## Volume per atom, effective electron mass, band gap and effective hole mass of crystals that contain yttrium

Below are the volume per atom, effective electron mass, band gap and effective hole mass of 10 crystals that contain yttrium. The values come from r2SCAN calculations done in VASP, not from measurement.

```
crystal,structure,volume per atom (Å³),electron mass (mₑ),band gap (eV),hole mass (mₑ)
YAlBN3,P3m1,11.2,0.26,1.9,0.94
Y6ScInN8,P2/m,14.0,0.28,0.9,0.49
Y3Sc2BN6,P2/m,12.7,0.30,0.7,0.35
YSc2BN4,Pmmm,11.0,0.31,0.3,0.52
Y2Sc2AlInN6,Cm,12.3,0.38,1.2,0.52
LuYO3,R-3c,14.0,0.49,3.7,0.92
NaLiY2S4,P-1,21.4,0.53,2.4,0.66
Lu2YScO6,R3,14.3,0.54,4.7,1.26
Y4HfSi3O14,R-3m,10.8,0.99,4.5,1.58
YSc3Al2O9,P3m1,10.7,1.24,3.3,2.92
```

The band gap and the effective hole mass broadly follow each other in this table: where one is larger, the other is mostly larger. Against the tendency, the effective hole mass of Lu2YScO6 is smaller than that of YSc3Al2O9 (1.26 mₑ against 2.92 mₑ), even though Lu2YScO6 has the larger band gap (4.7 eV against 3.3 eV). Of all entries, Lu2YScO6 has the largest band gap (4.7 eV), while YSc2BN4 has the smallest (0.3 eV).